Calculated formation energy and mean nearest-neighbour distance of crystals of space group Fmmm

This table summarizes formation energy and mean nearest-neighbour distance of 11 crystals of space group Fmmm, as computed at the PBE level with VASP.

```
crystal    formation energy (eV/atom)  mean nearest-neighbour distance (Å)
CsSnPbCl5                     -1.3714                                2.853
CsSnPbBr5                     -1.2064                                3.011
CsAuIBr2                      -0.9489                                2.860
CsSnPbI5                      -0.9390                                3.225
Cs2Pd3Se4                     -0.7574                                2.779
Rb2As3                        -0.4235                                2.923
CaCo2CO                       -0.4229                                1.996
TiTa2Al9                      -0.3547                                2.713
In2TeS                        -0.3339                                2.851
Ta2Al9W                       -0.2511                                2.710
NbW2Mo2                       -0.0415                                2.741
```

The data show a tendency for mean nearest-neighbour distance to be smaller where formation energy is higher. For CsSnPbI5 and CsSnPbCl5, the trend is reversed: -0.9390 eV/atom against -1.3714 eV/atom in formation energy, but 3.225 Å against 2.853 Å in mean nearest-neighbour distance, so the mean nearest-neighbour distance of CsSnPbI5 is larger.

The largest mean nearest-neighbour distance in the table belongs to CsSnPbI5 (3.225 Å), the smallest to CaCo2CO (1.996 Å). Nearly the same formation energy (-0.4235 eV/atom, -0.4229 eV/atom) does not imply similar mean nearest-neighbour distance, as Rb2As3 (2.923 Å) and CaCo2CO (1.996 Å) show. The series CsSnPbCl5 2.853 Å, CsSnPbBr5 3.011 Å, CsSnPbI5 3.225 Å shows mean nearest-neighbour distance growing with every step down the group.